## Crystals that contain oxygen and their Debye temperature, minimum optical phonon frequency, minimum direct gap and mean nearest-neighbour distance

Below are 17 crystals that contain oxygen with their Debye temperature, minimum optical phonon frequency, minimum direct gap and mean nearest-neighbour distance. The values come from calculations with PBEsol, run in the unnamed code.

| crystal | elastic Debye temperature (K) | min. optical phonon at Γ (cm⁻¹) | minimum direct gap (eV) | mean nearest-neighbour distance (Å) |
|---|---|---|---|---|
| Mg2TiSiO6 (R3) | 799.94 | 240 | 3.5 | 1.8565 |
| YScV2O8 (I-4) | 524.54 | 156 | 2.5 | 1.8145 |
| Mg4ZnO5 (Immm) | 793.82 | 137 | 3.5 | 2.1042 |
| Zr3HfO8 (C222) | 369.74 | 114 | 4.0 | 2.0611 |
| Y2Si2O7 (C2/m) | 544.59 | 110 | 4.8 | 1.7444 |
| LaYTa2O8 (C2) | 422.51 | 110 | 4.1 | 1.9735 |
| Ba2ScSbO6 (P4/mmm) | 525.10 | 93 | 0.8 | 2.1636 |
| ZrCdO3 (R3c) | 456.92 | 86 | 2.6 | 2.0858 |
| Mg2Pd3O8 (P6_3mc) | 455.21 | 79 | 0.8 | 1.9813 |
| Na2Nb4O11 (C2/m) | 329.40 | 74 | 2.7 | 1.8970 |
| Ba3Sc2O6 (I4/mmm) | 386.03 | 68 | 2.1 | 2.1951 |
| TaSbO5 (Pm) | 447.61 | 64 | 2.1 | 1.9197 |
| V2O5 (Pmmn) | 426.19 | 63 | 2.1 | 1.6883 |
| LiCu7O4 (C2/m) | 174.67 | 35 | 0.9 | 1.8205 |
| TaAlPb2O6 (Fm-3m) | 453.36 | 31 | 2.6 | 2.0997 |
| ScTaO4 (Pmn2_1) | 306.96 | 21 | 4.2 | 1.9076 |
| SrCa2O3 (Immm) | 355.35 | -193 | 2.8 | 2.3158 |

The Debye temperature and the minimum optical phonon frequency tend to rise together. A higher Debye temperature mostly goes with a higher minimum optical phonon frequency. One exception is Mg2Pd3O8. It has a higher Debye temperature than Zr3HfO8 (455.21 K against 369.74 K), but a lower minimum optical phonon frequency (79 cm⁻¹ against 114 cm⁻¹). TaAlPb2O6 and Na2Nb4O11 are another exception. TaAlPb2O6 has the higher Debye temperature (453.36 K against 329.40 K), but its minimum optical phonon frequency is lower: 31 cm⁻¹ against 74 cm⁻¹.

If a phonon frequency in the table is negative, read it as imaginary. This means the structure is not stable in this form.